Calculated longitudinal speed of sound, minimum optical phonon frequency, effective electron mass and elastic constant C44 of crystals that contain oxygen

Below are 12 crystals that contain oxygen. For each one, unnamed-code calculations at the LDA level give the longitudinal speed of sound, minimum optical phonon frequency, effective electron mass and elastic constant C44 shown.

```
crystal             longitudinal speed of sound (km/s)  min. optical phonon at Γ (cm⁻¹)  electron mass (mₑ)  C44 (GPa)
ScAlO3 (P6_3/mmc)                                 9.60                           136.15                1.30     142.57
ScNbSiGeO8 (I-4m2)                                8.66                           104.16                2.10      99.07
NbAlSiGeO8 (I-4m2)                                8.31                           111.09                1.54      51.67
ScAlGa2O6 (R3)                                    8.27                           179.49                0.40      97.00
YNbSiGeO8 (I-4m2)                                 8.18                            87.43                2.26      89.63
ScPO4 (I-4)                                       8.08                            31.62                0.68      22.28
TeSO6 (R-3)                                       7.83                           252.49                0.52     226.84
NaTaNbCuO6 (R3)                                   6.35                            80.47                0.83      57.87
ZnO (wurtzite)                                    6.04                            90.16                0.15      37.83
ScInCdO4 (R3m)                                    5.91                            56.93                0.25      26.70
CaBiAsO6 (P312)                                   5.50                           100.07                0.42      49.17
BaBiAsO6 (P312)                                   4.92                            96.19                0.47      38.92
```

- You can see a tendency for the longitudinal speed of sound to be higher where the effective electron mass is larger.
- The tendency breaks for NaTaNbCuO6 and ScAlGa2O6. With 0.83 mₑ against 0.40 mₑ, the effective electron mass of NaTaNbCuO6 is larger, yet its longitudinal speed of sound (6.35 km/s) is lower than that of ScAlGa2O6 (8.27 km/s).
- The 3 crystals that contain aluminium have a mean longitudinal speed of sound of 8.73 km/s. The others average 6.83 km/s.
- The longitudinal speed of sound is highest for ScAlO3, at 9.60 km/s, and lowest for BaBiAsO6, at 4.92 km/s.